For 8 point defects in crystals that contain germanium, we calculated gap between filled and empty levels, outward shift of the neighbours and maximum shift of a host atom with PBE in GPAW 26.7.0. The results are in the table.

| crystal | crystal structure | defect | gap between filled and empty levels (eV) | mean outward shift of neighbours (Å) | max. shift of a host atom (Å) |
|---|---|---|---|---|---|
| SiGe2 | Pmn2_1 | Si-on-Ge antisite (next to 4 Ge), cell of 24 atoms | 0.49 | −0.043 | 0.0 |
| SiGe | P-3m1 | Si-on-Ge antisite, cell of 36 atoms | 0.08 | −0.043 | 0.0 |
| Si13Ge3 | Pm | Si vacancy (site 10 of 13), cell of 31 atoms | 0.00 | −0.071 | 0.4 |
| Si3Ge | P3m1 | Ge vacancy, −1.5% biaxial strain in the (0001) plane, cell of 35 atoms | 0.00 | −0.353 | 0.4 |
| SiGe4 | R-3m | Ge vacancy (site 2 of 4), cell of 29 atoms | 0.00 | −0.397 | 0.5 |
| Si10Ge12SnPb | P1 | Si vacancy (site 5 of 10), cell of 23 atoms | 0.00 | −0.305 | 0.5 |
| Si7Ge | R3m | Si vacancy (site 5 of 7), cell of 31 atoms | 0.23 | 0.193 | 0.8 |
| Si2Ge | Cm | Si vacancy (site 2 of 8), cell of 23 atoms | 0.03 | 0.219 | 0.9 |

Crystals with a larger outward shift of the neighbours mostly have a larger gap between filled and empty levels as well. Not all crystals follow this. The Si vacancy in Si2Ge has a larger outward shift of the neighbours than the Si-on-Ge antisite in SiGe2, 0.219 Å against −0.043 Å. Its gap between filled and empty levels, 0.03 eV, is still smaller than the 0.49 eV of the Si-on-Ge antisite in SiGe2.